Calculated density of states near the Fermi level and mean nearest-neighbour distance of crystals of space group Fm-3m

This table contains calculated density of states near the Fermi level and mean nearest-neighbour distance for 15 crystals of space group Fm-3m. Method: r2SCAN. Code: VASP 6.6.1. The column of mean atomic mass is obtained directly from the composition.

| crystal | DOS within 0.2 eV of the Fermi level (states/eV per atom) | mean nearest-neighbour distance (Å) | mean atomic mass (u) |
|---|---|---|---|
| Ag3Sn | 0.22 | 2.91 | 110.58 |
| HfTaIr6 | 0.48 | 2.77 | 189.09 |
| TaW3 | 0.37 | 2.76 | 183.12 |
| FeW3 | 0.55 | 2.69 | 151.84 |
| Cu3Sb | 0.28 | 2.67 | 78.10 |
| Ca6PbBiN2 | 0.44 | 2.65 | 68.47 |
| Cu3Sn | 0.20 | 2.64 | 77.34 |
| LaNi2PbS6 | 0.58 | 2.47 | 65.59 |
| LaMgNi2S6 | 0.56 | 2.44 | 47.30 |
| Na2PbClF6 | 0.84 | 2.39 | 40.26 |
| Ba2ScSnO6 | 0.79 | 2.24 | 53.43 |
| Cs2SBrF6 | 0.41 | 2.22 | 49.18 |
| NaLaTa2O6 | 0.29 | 2.17 | 61.98 |
| Sr2CoWO6 | 0.45 | 2.11 | 51.40 |
| Mg2CdH6 | 0.09 | 2.05 | 18.56 |

The density of states near the Fermi level is highest for Na2PbClF6 and lowest for Mg2CdH6, at 0.84 states/eV per atom and 0.09 states/eV per atom respectively. The mean atomic mass does not follow the density of states near the Fermi level in any consistent way here.